### Volume per atom, effective hole mass and band gap of crystals that contain hafnium

This table holds calculated values for 14 crystals that contain hafnium. It gives their volume per atom, effective hole mass and band gap. WC in SIESTA 5.4.2 was used.

| crystal | structure | volume per atom (Å³) | hole mass (mₑ) | band gap (eV) |
|---|---|---|---|---|
| Zr2HfTiO8 | I-4 | 10.911 | 1.549 | 3.33 |
| Zr2HfTiS4O4 | C2 | 17.577 | 0.325 | 0.56 |
| CsHfTlF6 | P3m1 | 17.452 | 2.371 | 5.85 |
| HfTiO4 | P2_1/c | 11.351 | 2.524 | 2.12 |
| Zr3Hf3N8 | R-3m | 13.250 | 0.596 | 0.60 |
| Sr3HfTi2O9 | P-3m1 | 12.430 | 1.153 | 2.20 |
| Zr2HfTiO8 | Cm | 13.463 | 3.106 | 2.84 |
| HfSe2 | Pca2_1 | 22.117 | 0.265 | 0.71 |
| ZrHfSe4 | Pc | 22.360 | 0.273 | 0.60 |
| HfTi2SnO8 | Imm2 | 11.445 | 1.944 | 1.64 |
| Zr2HfTiS6O2 | C2 | 21.279 | 0.676 | 0.56 |
| HfTiSiGeO8 | I-4m2 | 10.655 | 2.136 | 2.82 |
| HfTiPb2O6 | P4/mmm | 13.124 | 0.433 | 1.65 |
| Sr2ZrHfO6 | Fm-3m | 13.959 | 1.216 | 3.40 |

The effective hole mass ranges from 0.265 mₑ for HfSe2 to 3.106 mₑ for Zr2HfTiO8 (Cm). The effective hole mass and the band gap tend to rise together. A larger effective hole mass mostly goes with a larger band gap.

HfTiO4 is an exception. Its effective hole mass is larger than that of Sr2ZrHfO6 (2.524 mₑ against 1.216 mₑ). But its band gap is smaller: 2.12 eV against 3.40 eV. Zr2HfTiS6O2 and HfSe2 are another exception. Zr2HfTiS6O2 has the larger effective hole mass (0.676 mₑ against 0.265 mₑ), but its band gap is smaller: 0.56 eV against 0.71 eV.

The band gaps here use WC. They are usually smaller than measured values.